# Table of electron affinity, mean nearest-neighbour distance, band gap and surface energy for films with (110) faces

The table below lists the electron affinity, mean nearest-neighbour distance, band gap and surface energy of 12 films with (110) faces. All values were calculated with r2SCAN in VASP 6.6.1.

| crystal | crystal structure | film | electron affinity (eV) | mean nearest-neighbour distance (Å) | band gap (eV) | surface energy (J/m²) |
|---|---|---|---|---|---|---|
| Cd3TeSe2(110) | Cmc2_1 | 13.0 Å | 4.211 | 2.6477 | 1.63 | 0.3 |
| GaAgSe2(110) | I-42d | 8.4 Å | 4.144 | 2.4257 | 1.79 | 0.3 |
| TiCoBi(110) | half-Heusler | 4.2 Å | 3.954 | 2.2920 | 0.24 | 1.4 |
| CuInS2(110) | I-42d | 3.9 Å | 3.806 | 2.3077 | 1.76 | 0.4 |
| YAsO4(110) | I4_1/amd | 7.5 Å | 3.660 | 1.7959 | 4.23 | 1.0 |
| CaC2(110) | I4/mmm | 8.1 Å | 3.231 | 1.6957 | 1.92 | 0.5 |
| MgTe(110) | rock salt | 4.2 Å | 3.188 | 2.7189 | 1.99 | 0.4 |
| BeSe(110) | zinc blende | 7.3 Å | 3.186 | 2.1759 | 3.15 | 0.6 |
| Al2AsP(110) | Pmn2_1 | 3.4 Å | 2.931 | 2.3100 | 3.04 | 0.7 |
| SrSe(110) | rock salt | 13.2 Å | 1.951 | 3.0553 | 2.35 | 0.8 |
| Na3BrCl2(110) | I4/mmm | 8.6 Å | 1.284 | 2.7868 | 5.56 | 0.2 |
| NaF(110) | rock salt | 11.3 Å | 0.745 | 2.2526 | 5.83 | 0.8 |

On the whole, the crystals with the larger band gap are those with the smaller electron affinity. YAsO4(110) and SrSe(110) form an exception. The band gap of YAsO4(110) (4.23 eV) is larger than that of SrSe(110) (2.35 eV). Even so, the electron affinity of YAsO4(110) (3.660 eV) is larger than that of SrSe(110) (1.951 eV). Of all crystals in the table, NaF(110) has the largest band gap, at 5.83 eV. The smallest band gap belongs to TiCoBi(110), at 0.24 eV.